## Table of mean nearest-neighbour distance and formation energy for crystals of space group P2/m that contain tellurium

We calculate the mean nearest-neighbour distance and formation energy of 9 crystals of space group P2/m that contain tellurium with r2SCAN+D3(BJ), using VASP, and collect the results below.

| crystal | mean nearest-neighbour distance (Å) | formation energy (eV/atom) |
|---|---|---|
| Hf2TeSeS2 | 2.611 | -1.56 |
| Zr3TaTe8 | 2.859 | -0.88 |
| ZrSnTe4 | 2.914 | -0.56 |
| VPtTe2S2 | 2.492 | -0.56 |
| HfSnTe4 | 2.891 | -0.53 |
| VPtTe4 | 2.699 | -0.40 |
| NbPtTe4 | 2.728 | -0.33 |
| TaPtTe4 | 2.729 | -0.29 |
| SbAsTeSe2 | 2.745 | -0.09 |

Across the table, the mean nearest-neighbour distance and the formation energy vary without a clear connection. Moving one element down its group, the formation energy rises at each step: VPtTe4 -0.40 eV/atom, NbPtTe4 -0.33 eV/atom, TaPtTe4 -0.29 eV/atom. SbAsTeSe2 tops the table in formation energy with -0.09 eV/atom. Hf2TeSeS2 sits at the bottom with -1.56 eV/atom.